### Substitution energy and change in volume per atom calculated for point defects in crystals that contain copper

For 9 point defects in crystals that contain copper, the substitution energy and change in volume per atom were calculated with PET-MAD-S 1.6, using UPET 0.3.1. The results are given in the table below.

```
crystal    crystal structure                      defect  substitution energy (eV)  change in volume (%)
LaYCu2Sb4               P4mm  Zr-doped, cell of 32 atoms                       1.8                 -2.59
MgCuSi                 P-62m  Ge-doped, cell of 27 atoms                      -0.1                  0.73
ScInCu              P6_3/mmc   Y-doped, cell of 36 atoms                      -0.1                  1.43
Cu3PSe4               Pmn2_1   S-doped, cell of 32 atoms                      -0.3                 -1.07
CuSe2                   Pnnm  In-doped, cell of 24 atoms                      -0.7                  3.86
GaCuS2                  R-3m  Ge-doped, cell of 28 atoms                       1.0                  0.63
Cu3Se2               P-42_1m  Zn-doped, cell of 30 atoms                      -0.7                  0.91
TiAl3Cu                 P3m1  Zn-doped, cell of 30 atoms                       0.3                  0.73
InCuSe2                I-42d  Ga-doped, cell of 32 atoms                       0.0                 -1.44
```

The 4 crystals that contain selenium have a mean substitution energy of -0.4 eV. For the others, the mean is 0.6 eV. The substitution energy and the change in volume per atom mostly move in opposite directions. A crystal with a higher substitution energy usually has a smaller change in volume per atom. Comparing Zn-doped TiAl3Cu with S-doped Cu3PSe4 shows an exception. The substitution energy of Zn-doped TiAl3Cu is higher (0.3 eV against -0.3 eV), while its change in volume per atom is larger (0.73 % against -1.07 %). A further exception appears for Ge-doped GaCuS2 and Ga-doped InCuSe2. Although the substitution energy of Ge-doped GaCuS2 (1.0 eV) is higher than that of Ga-doped InCuSe2 (0.0 eV), the change in volume per atom of Ge-doped GaCuS2, 0.63 %, is larger than the -1.44 % found for Ga-doped InCuSe2. Each defect is neutral, and the pure elements serve as the source and sink for the atoms exchanged.